Calculated minimum direct gap, electron affinity and ionisation energy of films that contain bismuth

The table below gives the minimum direct gap, electron affinity and ionisation energy of 7 films that contain bismuth. All values were calculated with PBEsol in the unnamed code.

| crystal | crystal structure | film | minimum direct gap (eV) | electron affinity (eV) | ionisation energy (eV) |
|---|---|---|---|---|---|
| Bi2SeO6(110) | Ccce | 10.7 Å | 2.58 | 4.015 | 6.599 |
| GaBiO3(001) | Pcca | 5.0 Å | 2.27 | 2.849 | 5.110 |
| SrAgBiSe3(010) | P2_1/m | 8.4 Å | 1.38 | 3.844 | 5.183 |
| In2Ag3BiO6(010) | C2/m | 5.1 Å | 1.15 | 3.759 | 4.904 |
| BaAgBi(11-20) | P6_3/mmc | 4.9 Å | 0.78 | 2.887 | 3.669 |
| Sr2ZnBiP(010) | P2_1/m | 6.7 Å | 0.75 | 3.113 | 3.855 |
| Ge2BiSbTe5(010) | Cm | 12.1 Å | 0.52 | 4.085 | 4.590 |

The largest minimum direct gap in the table belongs to Bi2SeO6(110), at 2.58 eV. The smallest belongs to Ge2BiSbTe5(010), at 0.52 eV. On the whole, a larger minimum direct gap goes together with a higher ionisation energy in this table. The tendency does not hold for BaAgBi(11-20) and Ge2BiSbTe5(010). With 0.78 eV against 0.52 eV, BaAgBi(11-20) has the larger minimum direct gap, but with 3.669 eV against 4.590 eV, its ionisation energy is lower.